### Calculated densities of states near the Fermi level for crystals that contain aluminium

This table holds calculated values of the densities of states near the Fermi level for 8 crystals that contain aluminium. The calculations were done in VASP at the LDA level. All structures had first been relaxed with PBEsol, and the calculations were then done on those structures. The mean atomic mass is not a calculated result. It follows directly from the chemical formula.

```
crystal     structure  mean atomic mass (u)  DOS within 0.2 eV of the Fermi level (states/eV per atom)
AlB2PN2          Imm2                    18                                                       0.10
ScAl3      Cu3Au type                    31                                                       0.33
Al4Pt3Ir           R3                   111                                                       0.45
Al2Cu            P2/m                    39                                                       0.29
Al2CoAg        P4/mmm                    55                                                       0.45
AlIr7          I4/mmm                   172                                                       0.77
Al2CoPt        Pmc2_1                    77                                                       0.58
CaAl2     cubic Laves                    31                                                       0.46
```

For the density of states near the Fermi level, the two extremes are AlIr7, at 0.77 states/eV per atom, and AlB2PN2, at 0.10 states/eV per atom. Crystals with a higher mean atomic mass mostly have a higher density of states near the Fermi level as well, although this is a tendency rather than a strict rule. Compare Al4Pt3Ir with CaAl2. Although the mean atomic mass of Al4Pt3Ir (111 u) is higher than that of CaAl2 (31 u), the density of states near the Fermi level of Al4Pt3Ir (0.45 states/eV per atom) is lower than that of CaAl2 (0.46 states/eV per atom).